**Minimum direct gaps of crystals that contain silicon**

Calculations with WC in Quantum ESPRESSO provide the minimum direct gaps of 15 crystals that contain silicon, which are given in the table below. The crystal structures had been relaxed with r2SCAN before these calculations. The mean atomic mass is included for reference. It is derived from the formula, not from the calculations.

| crystal | minimum direct gap (eV) | mean atomic mass (u) |
|---|---|---|
| SiO2 (C222_1) | 5.81 | 20.0 |
| Li2SiO3 (Cmc2_1) | 5.56 | 15.0 |
| YScSi2O7 (C2) | 4.89 | 27.5 |
| SiGeO4 (P2_1) | 4.55 | 27.5 |
| ZrHfSi2O8 (Cm) | 4.49 | 37.8 |
| SiC (zinc blende) | 4.46 | 20.0 |
| YInSi2O7 (C2) | 3.62 | 33.8 |
| HfSiO4 (P-42_1m) | 3.14 | 45.1 |
| KLaSiS4 (P2_1/m) | 2.64 | 47.8 |
| Na2CdSiO4 (C222_1) | 2.52 | 31.3 |
| SiGe3O8 (C2/m) | 2.31 | 31.2 |
| SrAlSiH (P3m1) | 1.26 | 35.9 |
| Ca3SiSe (P3m1) | 0.77 | 45.5 |
| Ca3SiS (Imma) | 0.58 | 36.1 |
| Si5Ge3 (Amm2) | 0.48 | 44.8 |

The largest minimum direct gap is found for SiO2 and the smallest for Si5Ge3. As the mean atomic mass increases, the minimum direct gap mostly decreases. Not every pair follows this pattern. For ZrHfSi2O8 the mean atomic mass is 37.8 u and for SiGe3O8 it is 31.2 u, so ZrHfSi2O8 has the higher mean atomic mass, yet the minimum direct gap of ZrHfSi2O8, 4.49 eV, is larger than the 2.31 eV of SiGe3O8. Another case that does not follow the tendency concerns KLaSiS4 and Ca3SiS. KLaSiS4 has the higher mean atomic mass of the two (47.8 u compared with 36.1 u), whereas its minimum direct gap is larger, at 2.64 eV compared with 0.58 eV for Ca3SiS.